Calculated formation energy, median optical transition energy and onset of strong absorption of crystals that contain tin

None of the numbers below were measured. The formation energy, median optical transition energy and onset of strong absorption of these 12 crystals that contain tin were calculated with HSE06 in VASP. The mean atomic mass is simply worked out from the formula, not calculated like the other properties.

```json
[
  {"crystal": "ZrSnPb2O6", "structure": "P4/mmm", "mean atomic mass (u)": 72, "formation energy (eV/atom)": -1.97, "median optical transition energy (eV)": 7.6, "onset of absorption above 10 per μm (eV)": 4.69},
  {"crystal": "SrSnO3", "structure": "Imma", "mean atomic mass (u)": 51, "formation energy (eV/atom)": -2.31, "median optical transition energy (eV)": 11.0, "onset of absorption above 10 per μm (eV)": 4.94},
  {"crystal": "Ti2SnPbO6", "structure": "I4mm", "mean atomic mass (u)": 52, "formation energy (eV/atom)": -2.40, "median optical transition energy (eV)": 7.8, "onset of absorption above 10 per μm (eV)": 3.70},
  {"crystal": "Mg4ZnSnO6", "structure": "P-3m1", "mean atomic mass (u)": 31, "formation energy (eV/atom)": -2.17, "median optical transition energy (eV)": 4.9, "onset of absorption above 10 per μm (eV)": 1.44},
  {"crystal": "GeSnO3", "structure": "cubic perovskite", "mean atomic mass (u)": 48, "formation energy (eV/atom)": -0.96, "median optical transition energy (eV)": 6.2, "onset of absorption above 10 per μm (eV)": 4.19},
  {"crystal": "MgSn2SeS2", "structure": "I4/mmm", "mean atomic mass (u)": 67, "formation energy (eV/atom)": -0.69, "median optical transition energy (eV)": 3.7, "onset of absorption above 10 per μm (eV)": 1.62},
  {"crystal": "Ba3SnO4", "structure": "Amm2", "mean atomic mass (u)": 74, "formation energy (eV/atom)": -2.31, "median optical transition energy (eV)": 8.4, "onset of absorption above 10 per μm (eV)": 3.56},
  {"crystal": "GeSnO4", "structure": "I-4", "mean atomic mass (u)": 43, "formation energy (eV/atom)": -1.56, "median optical transition energy (eV)": 11.5, "onset of absorption above 10 per μm (eV)": 5.23},
  {"crystal": "ZrGe2SnO6", "structure": "P4/mmm", "mean atomic mass (u)": 45, "formation energy (eV/atom)": -1.53, "median optical transition energy (eV)": 6.1, "onset of absorption above 10 per μm (eV)": 3.85},
  {"crystal": "SiSn6O8", "structure": "F-43m", "mean atomic mass (u)": 58, "formation energy (eV/atom)": -1.59, "median optical transition energy (eV)": 6.1, "onset of absorption above 10 per μm (eV)": 3.78},
  {"crystal": "Sr2ZrSnO6", "structure": "P4/mmm", "mean atomic mass (u)": 48, "formation energy (eV/atom)": -2.86, "median optical transition energy (eV)": 10.8, "onset of absorption above 10 per μm (eV)": 6.16},
  {"crystal": "SrSnO3", "structure": "I4/mcm", "mean atomic mass (u)": 51, "formation energy (eV/atom)": -2.31, "median optical transition energy (eV)": 11.1, "onset of absorption above 10 per μm (eV)": 5.24}
]
```

No crystal in the table exceeds the onset of strong absorption of Sr2ZrSnO6, at 6.16 eV, and none falls below that of Mg4ZnSnO6, at 1.44 eV. The onset of strong absorption generally follows the median optical transition energy. Crystals with a higher median optical transition energy mostly show a higher onset of strong absorption, even if not all of them do. Compare Ba3SnO4 with GeSnO3. Ba3SnO4 has a higher median optical transition energy, 8.4 eV against 6.2 eV, and still its onset of strong absorption, at 3.56 eV, is lower than that of GeSnO3, at 4.19 eV. Among the 3 crystals that contain strontium, the mean onset of strong absorption is 5.45 eV. The remaining crystals average 3.56 eV.